The table lists change in volume per atom and distance to the site's neighbours for 7 vanadium-doped crystals. I calculated all values with HSE06 in the unnamed code.

| crystal | crystal structure | defect | change in volume (%) | mean distance to neighbours (Å) |
|---|---|---|---|---|
| TaAl3 | I4/mmm | V-doped, cell of 36 atoms | -0.81 | 2.7808 |
| Ir3W | P6_3/mmc | V-doped, cell of 24 atoms | -0.75 | 2.7062 |
| MoSi2 | I4/mmm | V-doped, cell of 27 atoms | -0.68 | 2.5667 |
| TiS | WC type | V-doped, cell of 36 atoms | -0.63 | 2.4288 |
| LiTaO3 | R3c | V-doped, cell of 70 atoms | -0.59 | 1.9156 |
| GaCuSe2 | I-42d | V-doped, cell of 40 atoms | 0.93 | 2.5432 |
| SiO2 | rutile | V-doped, cell of 48 atoms | 1.49 | 1.8728 |

Of all entries, V-doped SiO2 has the largest change in volume per atom (1.49 %) and V-doped TaAl3 the smallest (-0.81 %). The change in volume per atom and the distance to the site's neighbours tend to move in opposite directions here. Compare V-doped GaCuSe2 and V-doped TiS. The change in volume per atom of V-doped GaCuSe2 is larger (0.93 % against -0.63 %), but its distance to the site's neighbours, 2.5432 Å, is larger than that of V-doped TiS, 2.4288 Å.